**Crystals that contain niobium: Young's modulus and Poisson's ratio**

We consider 9 crystals that contain niobium. Their Young's modulus and Poisson's ratio were calculated with VASP at the PBE level and are listed below.

| crystal | Young's modulus (GPa) | Poisson's ratio |
|---|---|---|
| Ta2NbN3 (P-62c) | 447.1 | 0.2505 |
| NbW2Mo (Pm) | 300.6 | 0.3065 |
| Nb4CN3 (Cmmm) | 390.2 | 0.2786 |
| Nb2MnCoSb2 (R3m) | 199.6 | 0.2928 |
| NbWO4 (Cmmm) | 314.4 | 0.2966 |
| NbH2 (fluorite) | 212.4 | 0.3029 |
| NaLiNb2O6 (R3) | 91.5 | 0.3034 |
| TaNb3Sb4 (Pmm2) | 153.3 | 0.3008 |
| Hf3NbN4 (Pm-3m) | 382.0 | 0.2716 |

The Poisson's ratio is highest for NbW2Mo, at 0.3065, and lowest for Ta2NbN3, at 0.2505. In general, a higher Young's modulus goes together with a lower Poisson's ratio.

Compare NbW2Mo with TaNb3Sb4. The Young's modulus is higher for NbW2Mo (300.6 GPa, against 153.3 GPa), while the Poisson's ratio of NbW2Mo is higher (0.3065, against 0.3008). Of the crystals in the table, 3 contain nitrogen. Their mean Poisson's ratio is 0.2669, and that of the others 0.3005.